## Results for crystals that contain oxygen: band gap and density

Below are the calculated band gap and density of 13 crystals that contain oxygen. The calculations used PBEsol as implemented in the unnamed plane-wave code. The mean atomic mass in the table comes from the formula of each crystal rather than from the calculations.

| crystal | structure | mean atomic mass (u) | band gap (eV) | density (g/cm³) |
|---|---|---|---|---|
| SiO2 | P6_422 | 20.0 | 5.5 | 2.41 |
| TaAlO4 | C2/m | 45.3 | 4.1 | 6.39 |
| Mg2H2O3 | P-3m1 | 14.1 | 3.9 | 2.76 |
| Ta2O5 | C2 | 63.1 | 2.4 | 9.56 |
| BiBrO | P4/nmm | 101.6 | 2.1 | 8.01 |
| SnO2 | I4_1/amd | 50.2 | 1.6 | 6.07 |
| MnNiO3 | R-3 | 32.3 | 0.8 | 5.96 |
| SnO | CsCl type | 67.4 | 0.1 | 7.63 |
| LiOsO3 | R3c | 49.0 | 0.0 | 8.43 |
| HgO | zinc blende | 108.3 | 0.0 | 10.25 |
| Ta2SeO | P4/mmm | 114.2 | 0.0 | 12.67 |
| LaFeAsO | P4/nmm | 71.4 | 0.0 | 7.11 |
| Zr2O | P6_3/mmc | 66.1 | 0.0 | 6.92 |

As a rule, though not without exceptions, the mean atomic mass is lower for crystals whose band gap is larger. The tendency does not hold for BiBrO and LiOsO3. Although the band gap of BiBrO is larger (2.1 eV compared with 0.0 eV), its mean atomic mass of 101.6 u is higher than the 49.0 u of LiOsO3.